Crystals of space group Pmm2 that contain oxygen: calculated band gaps

The table below lists the band gaps of 11 crystals of space group Pmm2 that contain oxygen, which I calculated with HSE06@PBE in GPAW. Structural relaxation was done separately, with PBEsol, before the calculations reported here. Unlike the calculated columns, the mean atomic mass needs nothing beyond the formula.

| crystal | band gap (eV) | mean atomic mass (u) |
|---|---|---|
| Cs2TaNbO6 | 3.9 | 63.57 |
| TaNbO5 | 3.9 | 50.55 |
| KLaZr2O6 | 5.3 | 45.64 |
| HfSi2Ge3Sn2O16 | 3.6 | 39.41 |
| BaHf2PbO6 | 5.0 | 79.75 |
| NbPb2BiO6 | 2.4 | 81.23 |
| Sr2ZrHfO6 | 5.4 | 54.09 |
| GeSn3O8 | 2.6 | 46.40 |
| BeSiCO | 1.7 | 16.28 |
| Zr2InAuO6 | 2.0 | 59.02 |
| HfSi2Ge2Sn3O16 | 3.6 | 41.33 |

The band gap ranges from 1.7 eV for BeSiCO to 5.4 eV for Sr2ZrHfO6. Within this table, the mean atomic mass does not follow the band gap in either direction. The 4 crystals that contain hafnium have a mean band gap of 4.4 eV. For the others the mean is 3.1 eV.